Calculated values of effective hole mass, minimum direct gap and mean nearest-neighbour distance for crystals of space group Cm

For 7 crystals of space group Cm, the table gives the effective hole mass, minimum direct gap and mean nearest-neighbour distance as we calculate them with optB88-vdW, using SIESTA 5.4.2. The column of mean atomic masses needs no calculation, since the formula fixes it.

| crystal | hole mass (mₑ) | minimum direct gap (eV) | mean atomic mass (u) | mean nearest-neighbour distance (Å) |
|---|---|---|---|---|
| Ge7SnTe8 | 1.068 | 0.63 | 102.99 | 2.89 |
| Ga3AlN4 | 0.460 | 2.23 | 36.52 | 1.94 |
| Al2TeSe | 0.398 | 1.25 | 65.13 | 2.56 |
| Al6AsP5 | 0.366 | 1.97 | 32.64 | 2.41 |
| B6AsP5 | 0.291 | 1.39 | 24.55 | 1.99 |
| Ga6AsP5 | 0.178 | 1.12 | 54.01 | 2.41 |
| Ga2TeSe | 0.158 | 0.36 | 86.50 | 2.54 |

As a tendency, the table pairs a higher mean atomic mass with a larger mean nearest-neighbour distance. Ga3AlN4 and Al6AsP5 go against this tendency. The mean atomic mass of Ga3AlN4 is higher (36.52 u against 32.64 u), yet its mean nearest-neighbour distance is smaller (1.94 Å against 2.41 Å). The mean nearest-neighbour distance is largest for Ge7SnTe8, at 2.89 Å, and smallest for Ga3AlN4, at 1.94 Å.